## Computed birefringence, static permittivity, elastic constant C44 and refractive index for crystals of two elements

For 6 crystals of two elements, the birefringence, static permittivity, elastic constant C44 and refractive index were calculated with r2SCAN in the unnamed code and are given in the table.

| crystal | structure | birefringence, extraordinary less ordinary index | static relative permittivity | C44 (GPa) | long-wavelength refractive index |
|---|---|---|---|---|---|
| SiO2 | P4_12_12 | -0.0037 | 3.92 | 75.3 | 1.5 |
| GeO2 | P3_121 | 0.0276 | 5.92 | 34.6 | 1.7 |
| ZnTe | zinc blende | 0.0000 | 10.51 | 33.7 | 2.8 |
| BaO2 | I4/mmm | 0.0694 | 13.99 | 31.3 | 1.8 |
| ZrO2 | I4_1/amd | -0.0375 | 15.18 | 19.6 | 2.0 |
| HgF2 | fluorite | 0.0000 | 10.66 | 10.5 | 1.8 |

Crystals with a higher elastic constant C44 tend to have a lower static permittivity. BaO2 has a higher elastic constant C44 than HgF2, 31.3 GPa against 10.5 GPa. Its static permittivity is nevertheless higher, 13.99 against 10.66. SiO2 has the highest elastic constant C44 in the set, 75.3 GPa, while HgF2 has the lowest elastic constant C44, 10.5 GPa.